The table lists outward shift of the neighbours, maximum shift of a host atom and defect formation energy for 9 point defects in crystals that contain phosphorus, all calculated with PBEsol in VASP.

```
crystal      crystal structure                                                      defect  mean outward shift of neighbours (Å)  max. shift of a host atom (Å)  defect formation energy (eV)
In4Sb2AsP                  R3m                                 P vacancy, cell of 31 atoms                                 -0.30                          1.244                          1.56
Ga2InSb2P                 Imm2         Ga vacancy (next to 2 P and 2 Sb), cell of 29 atoms                                 -0.24                          0.485                          2.23
AlGa2AsP2                   Cm         Ga vacancy (next to 2 As and 2 P), cell of 35 atoms                                 -0.22                          0.281                          3.93
GaIn5As2P4                  Cm                   P vacancy (site 2 of 4), cell of 23 atoms                                 -0.19                          0.497                          2.14
GaIn3SbP3                   Pm                  P vacancy (next to 4 In), cell of 31 atoms                                 -0.15                          0.879                          1.39
Al2Ga4As3P3                 Pm  Al-on-Ga antisite (next to 2 As and 2 P), cell of 24 atoms                                  0.00                          0.007                         -0.29
AlGa3AsP3                  R3m                          Ga-on-P antisite, cell of 32 atoms                                  0.07                          0.150                          2.69
Na3P                  P6_3/mmc                                 P vacancy, cell of 23 atoms                                  0.08                          0.355                          2.47
CaCuP                 P6_3/mmc                          Cu-on-P antisite, cell of 24 atoms                                  0.10                          0.105                          3.19
```

Looking at the outward shift of the neighbours alone, the range runs from -0.30 Å for the P vacancy in In4Sb2AsP to 0.10 Å for the Cu-on-P antisite in CaCuP. In most cases, the maximum shift of a host atom is smaller where the outward shift of the neighbours is larger. Against the trend, the maximum shift of a host atom of the P vacancy in GaIn3SbP3 (0.879 Å) is larger than that of the Ga vacancy in Ga2InSb2P (0.485 Å), even though the outward shift of the neighbours of the P vacancy in GaIn3SbP3 is larger, -0.15 Å against -0.24 Å. A mean outward shift of the neighbours of -0.22 Å belongs to the 4 crystals that contain indium. For the remaining crystals it is 0.01 Å. Neutral defects only: the energies assume that atoms are exchanged with the pure elements.